Below you'll find density and formation energy of 13 crystals that contain nitrogen, as calculated with PBE in SIESTA. Volumes calculated with PBE typically run slightly large, which pushes the densities slightly low.

```
crystal,density (g/cm³),formation energy (eV/atom)
SrN2 (I4/mmm),4.1,-0.73
Al3Ga2InPN5 (Cm),4.5,-0.67
Y2Sc5N7 (C2/m),4.8,-2.05
Sc2AlInN4 (R3m),5.3,-1.29
Ti4NbN5 (R-3m),5.9,-1.81
Zr2CN (C2/c),6.8,-1.52
HfTi5N6 (P-6m2),6.9,-1.83
Hf3N4 (I-43d),9.0,-1.66
ZnRu3N (Pm-3m),9.9,0.05
TiTaCN (R3m),10.0,-1.26
TaVCN (P4/mmm),10.6,-0.87
ZrTa2N3 (P-6m2),12.0,-1.24
Hf4NbN5 (R-3m),12.5,-1.77
```

Of all entries, Hf4NbN5 shows the highest density, 12.5 g/cm³, and SrN2 the lowest, 4.1 g/cm³. Comparing density with formation energy across the table, I don't see a clear pattern.

Similar density doesn't guarantee similar formation energy. For ZnRu3N and TiTaCN, the density is 9.9 g/cm³ and 10.0 g/cm³, while the formation energy is 0.05 eV/atom and -1.26 eV/atom. If you take the 3 crystals that contain tantalum, their density averages 10.9 g/cm³, while the rest come to 7.0 g/cm³.